## Results for crystals of space group R3: Debye temperature, bulk modulus and band gap

The Debye temperature, bulk modulus and band gap of 15 crystals of space group R3 were computed with PBEsol. The unnamed code was used for all runs, and the table shows the results. Band gaps from PBEsol are usually smaller than measured ones.

\begin{tabular}{lrrr}
\hline
crystal & elastic Debye temperature (K) & bulk modulus (GPa) & band gap (eV) \\
\hline
Hg6Se5S & 146 & 51.7 & 0.0 \\
Cd6Se5S & 185 & 53.1 & 0.6 \\
Zn6Se5S & 282 & 66.7 & 1.4 \\
BaScAlB2O7 & 360 & 81.5 & 4.6 \\
La2MgHfO6 & 397 & 113.1 & 4.3 \\
Lu3YO6 & 398 & 157.6 & 4.1 \\
TaWMoAs3 & 406 & 201.1 & 0.0 \\
Lu2MgHfO6 & 416 & 148.4 & 4.5 \\
Ti2ZnCdO6 & 464 & 171.8 & 3.1 \\
MgZnGeSnO6 & 503 & 155.8 & 2.3 \\
ScGaIn2O6 & 508 & 178.8 & 2.4 \\
MgSc2HfO6 & 557 & 170.9 & 4.6 \\
LuAl2GaO6 & 579 & 197.8 & 4.2 \\
AlGa5N6 & 647 & 191.0 & 2.2 \\
MgZnSi2O6 & 758 & 198.7 & 4.6 \\
\hline
\end{tabular}

Crystals with a higher Debye temperature mostly have a higher bulk modulus as well. An exception to the trend: MgSc2HfO6 has a higher Debye temperature than TaWMoAs3 (557 K against 406 K), but a lower bulk modulus (170.9 GPa against 201.1 GPa). The 3 crystals that contain selenium have a mean Debye temperature of 204 K. The others have a mean of 499 K.